**Computed elastic constant C33, shear modulus and bulk modulus for crystals of space group P3m1**

The table lists elastic constant C33, shear modulus and bulk modulus for 8 crystals of space group P3m1, all calculated with PBEsol in the unnamed code.

| crystal | C33 (GPa) | shear modulus (GPa) | bulk modulus (GPa) |
|---|---|---|---|
| Zn5CdTe3Se3 | 104.67 | 20.65 | 53.04 |
| Al2GaSb2As | 113.96 | 32.52 | 57.92 |
| Al2SbP | 137.04 | 34.22 | 65.68 |
| YGa2InN4 | 263.30 | 39.63 | 142.06 |
| Ga2AsN | 201.32 | 43.68 | 97.09 |
| CoNi2Mo2Si4 | 292.95 | 66.22 | 192.09 |
| V2CoNi2Si4 | 267.20 | 67.19 | 178.53 |
| Al6Cu3Ir | 313.19 | 81.12 | 127.70 |

On the whole, the crystals with a higher shear modulus are also those with a higher elastic constant C33, with some exceptions. Ga2AsN runs against this: its shear modulus is higher than that of YGa2InN4 (43.68 GPa against 39.63 GPa), yet its elastic constant C33, 201.32 GPa, is lower than the 263.30 GPa of YGa2InN4. Looking at the elastic constant C33 alone, the range runs from 104.67 GPa for Zn5CdTe3Se3 to 313.19 GPa for Al6Cu3Ir. Caution: some of these crystals exist only on paper, and calculations like these cannot tell whether all of them can be made.